Collected here are the elastic constant C12, transverse speed of sound and lattice parameter a of 15 crystals with the half-Heusler structure. None of the values is taken from experiment, since each was obtained in a PET-OMat-S calculation with UPET.

<table>
<tr><th>crystal</th><th>C12 (GPa)</th><th>transverse speed of sound (km/s)</th><th>a (Å)</th></tr>
<tr><td>LuPtBi</td><td>69.66</td><td>1.8</td><td>6.6642</td></tr>
<tr><td>MgAgSn</td><td>45.56</td><td>1.6</td><td>6.5571</td></tr>
<tr><td>LiHgAs</td><td>35.12</td><td>1.7</td><td>6.3940</td></tr>
<tr><td>TaInPt</td><td>124.65</td><td>2.1</td><td>6.2647</td></tr>
<tr><td>HfGaAu</td><td>100.31</td><td>2.0</td><td>6.2645</td></tr>
<tr><td>TaAlPt</td><td>126.06</td><td>2.4</td><td>6.0644</td></tr>
<tr><td>TmNiAs</td><td>60.54</td><td>2.6</td><td>6.0337</td></tr>
<tr><td>NbFeSb</td><td>62.21</td><td>3.2</td><td>5.9614</td></tr>
<tr><td>TaIrSi</td><td>165.51</td><td>2.4</td><td>5.9520</td></tr>
<tr><td>FeNiSb</td><td>97.02</td><td>1.9</td><td>5.8681</td></tr>
<tr><td>VIrSi</td><td>142.56</td><td>2.8</td><td>5.7503</td></tr>
<tr><td>AlCuIr</td><td>158.30</td><td>0.6</td><td>5.6874</td></tr>
<tr><td>CoMoSi</td><td>131.26</td><td>3.0</td><td>5.5459</td></tr>
<tr><td>NiCuSi</td><td>139.81</td><td>1.4</td><td>5.4304</td></tr>
<tr><td>VCoSi</td><td>128.02</td><td>4.1</td><td>5.4204</td></tr>
</table>

On the whole, the lattice parameter a is smaller where the elastic constant C12 is higher, even if not every pair of crystals follows this pattern. An exception to the trend appears when TaIrSi is compared with VCoSi. The elastic constant C12 of TaIrSi, 165.51 GPa, is higher than that of VCoSi, 128.02 GPa, and still its lattice parameter a is larger, 5.9520 Å against 5.4204 Å. Averaged over the 3 crystals that contain iridium, the elastic constant C12 comes to 155.46 GPa, compared with 93.35 GPa for the others.